## Crystals of space group C2/m: calculated effective electron mass, Poisson's ratio and band gap

Below are 14 crystals of space group C2/m with their effective electron mass, Poisson's ratio and band gap, as calculated using the unnamed plane-wave code with PBEsol.

```
crystal    electron mass (mₑ)  Poisson's ratio  band gap (eV)
NaLiAl2O4                0.44            0.215          5.566
Y2Sc2InN5                0.35            0.232          0.700
BaSrCd4P4                0.09            0.250          0.762
Mg3Zn2O5                 0.29            0.259          2.728
La2SeNF                  0.85            0.293          1.995
Ca2Ge3O8                 0.38            0.309          3.154
Na3ClF2                  0.49            0.310          4.866
Y2Si2S7                  0.41            0.312          1.322
Ti3Pb2O8                 1.28            0.313          1.547
BaW2S6                   0.52            0.332          0.557
Sc2Sn2O7                 0.47            0.349          2.836
Y2ScAg3O6                0.60            0.374          2.424
Y2InCu3O6                0.76            0.381          1.895
Nb2Mn2O7                 1.47            0.428          0.969
```

At the top of the Poisson's ratio range sits Nb2Mn2O7 with 0.428. At the bottom is NaLiAl2O4 with 0.215. Poisson's ratio and effective electron mass tend to rise together here, with some exceptions. Against the tendency, Sc2Sn2O7 shows a higher Poisson's ratio than La2SeNF (0.349 vs. 0.293), while its effective electron mass is smaller (0.47 mₑ vs. 0.85 mₑ). With a Poisson's ratio of 0.310 for Na3ClF2 and 0.313 for Ti3Pb2O8, the two are close in Poisson's ratio. Their effective electron masses, 0.49 mₑ and 1.28 mₑ, are not.